For 7 crystals of three elements, volume per atom and density of states near the Fermi level were calculated with GPAW 26.7.0 at the PBE level, and the results are collected below. As for the mean atomic mass, it is given by the formula rather than computed.

| crystal | structure | volume per atom (Å³) | DOS within 0.2 eV of the Fermi level (states/eV per atom) | mean atomic mass (u) |
|---|---|---|---|---|
| B2AsN | R3m | 9.9 | 0.04 | 28 |
| TaVN | P4/nmm | 11.7 | 0.49 | 82 |
| TiNbGe4 | Amm2 | 16.6 | 0.56 | 72 |
| PdPtS2 | P-3m1 | 16.9 | 0.42 | 91 |
| Cu2AgPb | F-43m | 17.8 | 0.25 | 111 |
| YAu2Si2 | I4/mmm | 18.8 | 0.24 | 108 |
| ZnCdTe2 | R-3m | 26.1 | 0.47 | 108 |

Among these crystals, ZnCdTe2 has the largest volume per atom (26.1 Å³) and B2AsN the smallest (9.9 Å³). With some exceptions, the crystals whose volume per atom is larger also show a higher mean atomic mass. For ZnCdTe2 and Cu2AgPb, things go the other way: ZnCdTe2 leads in volume per atom with 26.1 Å³ against 17.8 Å³, but its mean atomic mass is lower, at 108 u compared with 111 u.